**Calculated longitudinal speed of sound, Poisson's ratio and Debye temperature of crystals that contain titanium**

The data cover 9 crystals that contain titanium. Their longitudinal speed of sound, Poisson's ratio and Debye temperature were computed in VASP 6.6.1 at the PBEsol level.

| crystal | longitudinal speed of sound (km/s) | Poisson's ratio | elastic Debye temperature (K) |
|---|---|---|---|
| ZrTi2CN2 (I4/mmm) | 9.29 | 0.215 | 841.07 |
| Ti2Cd (I4/mmm) | 4.84 | 0.340 | 306.48 |
| Ti2FeRe (P4/mmm) | 5.92 | 0.304 | 436.97 |
| TiB (Pnma) | 10.17 | 0.149 | 978.37 |
| HfTi3B8 (P6/mmm) | 9.75 | 0.127 | 1008.84 |
| TiSi5N8 (F-43m) | 11.35 | 0.241 | 1062.32 |
| YTiGa (P4/nmm) | 4.86 | 0.300 | 313.39 |
| TiCl2 (fluorite) | 5.69 | 0.283 | 388.12 |
| ZrHfTiSiO8 (Imm2) | 7.73 | 0.301 | 620.76 |

The highest longitudinal speed of sound in the table belongs to TiSi5N8, at 11.35 km/s. The lowest belongs to Ti2Cd, at 4.84 km/s. Crystals with a higher longitudinal speed of sound mostly have a higher Debye temperature as well. This is a tendency, and exceptions occur. TiB and HfTi3B8 go against this tendency. TiB has the higher longitudinal speed of sound of the two (10.17 km/s against 9.75 km/s). Yet its Debye temperature is lower (978.37 K against 1008.84 K).